Worked example: band gap and volume per atom of crystals that contain scandium

Below you will find 14 crystals that contain scandium, together with their band gap and volume per atom. These numbers were calculated using the unnamed code and HSE06. The mean atomic mass is fixed by the formula alone, so it does not depend on the calculations.

```
crystal    structure  mean atomic mass (u)  band gap (eV)  volume per atom (Å³)
Sc3AlN4         Amm2                  27.2           3.50                 13.78
ScN         P4_2/mnm                  29.5           3.21                 14.75
Sc2Ge2O7        C2/m                  31.6           6.36                 12.45
Ca2ScRuO6      Fm-3m                  32.2           1.80                 12.19
ScGaO3        Pmn2_1                  32.5           4.78                 11.54
ScNbO4          P2/c                  33.6           5.20                 11.56
Sc6AsN5         P31m                  34.6           2.74                 15.77
Sr2ScBiO6        R-3                  52.5           3.95                 13.72
Ba2ScTaO6      Fm-3m                  59.7           4.70                 13.89
ScCuSe2        I-42d                  66.6           2.16                 24.68
ScAuO2      P6_3/mmc                  68.5           3.01                 13.82
MgScAg2      Heusler                  71.3           0.00                 19.24
ScInCu2      Heusler                  71.7           0.00                 16.44
La3ScO         Pm-3m                  95.5           0.00                 26.99
```

In most cases, a crystal whose band gap is larger has a smaller volume per atom. Compare Ba2ScTaO6 with Ca2ScRuO6. Although Ba2ScTaO6 has the larger band gap of the two (4.70 eV and 1.80 eV), its volume per atom of 13.89 Å³ is larger than the 12.19 Å³ of Ca2ScRuO6. The volume per atom ranges from 11.54 Å³ for ScGaO3 up to 26.99 Å³ for La3ScO.